## Table of density of states near the Fermi level and maximum atomic spin moment: point defects in crystals that contain manganese

The table gives density of states near the Fermi level and maximum atomic spin moment for 8 point defects in crystals that contain manganese, calculated with PBEsol in GPAW 26.7.0.

```
crystal,crystal structure,defect,DOS within 0.4 eV of the Fermi level (states/eV per atom),max. spin moment of an atom (μB)
MnAl,CsCl type,"Cu-doped, cell of 32 atoms",0.875,2.01
Mn2IrGe,F-43m,"As-doped, cell of 32 atoms",0.705,3.10
MnNi2Sn,Heusler,25% In,0.661,3.39
CsMn2P2,I4/mmm,25% As,0.654,1.78
Mn2CdSi,P4/mmm,12.5% In,0.631,2.29
ScMnSi,P-62m,11.1% As,0.608,2.11
MnB2,P6/mmm,"Ag-doped, cell of 24 atoms",0.366,2.20
MnAg2SiO4,P-3m1,"25% Pb, +3% biaxial strain in the (0001) plane",0.243,2.60
```

At the ends of the density of states near the Fermi level range stand MnAg2SiO4 with 25% Pb, with 0.243 states/eV per atom, and Cu-doped MnAl, with 0.875 states/eV per atom. In these data, maximum atomic spin moment does not follow density of states near the Fermi level in any clear way.